Calculated volume per atom, formation energy and band gap for crystals of space group Cm that contain sulfur

Below are 7 crystals of space group Cm that contain sulfur. For each one, the table shows the volume per atom, formation energy and band gap that come out of our PBE calculations in the unnamed plane-wave code.

\begin{tabular}{lrrr}
\hline
crystal & volume per atom (Å³) & formation energy (eV/atom) & band gap (eV) \\
\hline
Ta3SeS3 & 18.279 & -0.87 & 0.000 \\
Zn5Se2S3 & 21.458 & -0.77 & 1.536 \\
MgZn4HgSe2S4 & 22.780 & -0.76 & 0.969 \\
Zn4CdSe2S3 & 22.551 & -0.74 & 1.318 \\
Li4GeCS6 & 20.383 & -0.66 & 1.260 \\
Cd3SeS2 & 27.229 & -0.64 & 0.802 \\
Cd10Te8SeS & 34.485 & -0.48 & 0.303 \\
\hline
\end{tabular}

If we compare any two crystals, the one with the higher formation energy most often has the larger volume per atom as well. Take Li4GeCS6 and MgZn4HgSe2S4. The formation energy of Li4GeCS6 is higher, -0.66 eV/atom against -0.76 eV/atom, but its volume per atom, 20.383 Å³, is smaller than that of MgZn4HgSe2S4, 22.780 Å³.